Computed transverse speed of sound and elastic constant C44 across crystals that contain bromine

The table lists transverse speed of sound and elastic constant C44 for 6 crystals that contain bromine, calculated with LDA in Quantum ESPRESSO. The calculations do not produce the mean atomic mass. The formula determines it.

| crystal | structure | transverse speed of sound (km/s) | mean atomic mass (u) | C44 (GPa) |
|---|---|---|---|---|
| LiBr | rock salt | 2.390 | 43.4 | 22.1 |
| Ca2PBr | R-3m | 2.899 | 47.8 | 26.0 |
| Y3C2Br | P-3m1 | 3.257 | 61.8 | 48.3 |
| CuBr | rock salt | 1.668 | 71.7 | 16.6 |
| AgBr | rock salt | 1.315 | 93.9 | 7.3 |
| AuBr | rock salt | 0.598 | 138.4 | 3.7 |

Ranked by transverse speed of sound or by elastic constant C44, the crystals line up identically. Going down the group, each step reduces the elastic constant C44: CuBr 16.6 GPa, AgBr 7.3 GPa, AuBr 3.7 GPa.